### Crystals that contain magnesium compared by mean nearest-neighbour distance, electronic permittivity and minimum direct gap

The table below lists the mean nearest-neighbour distance, electronic permittivity and minimum direct gap of 10 crystals that contain magnesium, as calculated with PBE in VASP 6.6.1.

| crystal | structure | mean nearest-neighbour distance (Å) | electronic relative permittivity | minimum direct gap (eV) |
|---|---|---|---|---|
| MgF2 | Pbcn | 1.9900 | 1.99 | 7.0 |
| Mg2SiO4 | spinel | 1.7963 | 3.04 | 4.8 |
| MgSnB2O6 | R-3 | 1.5330 | 3.38 | 3.7 |
| BaMgTi2O6 | Pmm2 | 1.9650 | 4.29 | 3.0 |
| Ba3MgNb2O9 | P-3m1 | 2.1813 | 4.83 | 3.0 |
| Mg4PCl5 | P-62m | 2.5074 | 3.31 | 2.7 |
| Mg4PBr5 | P-62m | 2.5798 | 3.78 | 2.1 |
| MgPbTeSe | P3m1 | 2.7460 | 6.85 | 1.9 |
| MgZnIn4O8 | F-43m | 2.0975 | 4.41 | 1.5 |
| Mg4PI5 | P-62m | 2.6871 | 4.52 | 1.3 |

A tendency can be seen for the electronic permittivity to be lower in those crystals whose minimum direct gap is larger. An exception is Ba3MgNb2O9 compared with Mg4PBr5: its minimum direct gap is larger, 3.0 eV against 2.1 eV, yet its electronic permittivity, 4.83, is higher than the 3.78 of Mg4PBr5. MgPbTeSe is a further exception when compared with Mg4PI5. Its minimum direct gap is larger (1.9 eV, compared with 1.3 eV for Mg4PI5), whereas its electronic permittivity is higher (6.85, compared with 4.52). For Mg4PCl5 3.31, Mg4PBr5 3.78, Mg4PI5 4.52, which differ only by one element moving down a group of the periodic table, the electronic permittivity is larger at each successive step. Of all entries, the electronic permittivity is highest for MgPbTeSe and lowest for MgF2, the values being 6.85 and 1.99 respectively.